This table holds calculated densities of states near the Fermi level for 8 crystals of four elements. The method is SCAN, and the program is VASP 6.6.1. Structure relaxation was done separately, with PBE+D3(BJ). The mean atomic mass is read off the formula. It is not an output of the calculations.

| crystal | DOS within 0.2 eV of the Fermi level (states/eV per atom) | mean atomic mass (u) |
|---|---|---|
| ZrNbTeS3 (P3m1) | 0.7 | 67.98 |
| ReMoSe3S (P3m1) | 0.5 | 91.86 |
| VInP2Br2 (P-6m2) | 0.5 | 64.59 |
| ReMoSe2S2 (P3m1) | 0.4 | 84.04 |
| ReMoTeS3 (P3m1) | 0.4 | 84.32 |
| AuSbPCl (P3m1) | 0.3 | 96.29 |
| VAlAs2I2 (Cm) | 0.1 | 80.26 |
| Ag2PH2Cl (Amm2) | 0.1 | 47.36 |

Of the crystals here, 4 contain sulfur. The density of states near the Fermi level averages 0.5 states/eV per atom among them and 0.2 states/eV per atom among the rest. Between the mean atomic mass and the density of states near the Fermi level there is no clear pattern here.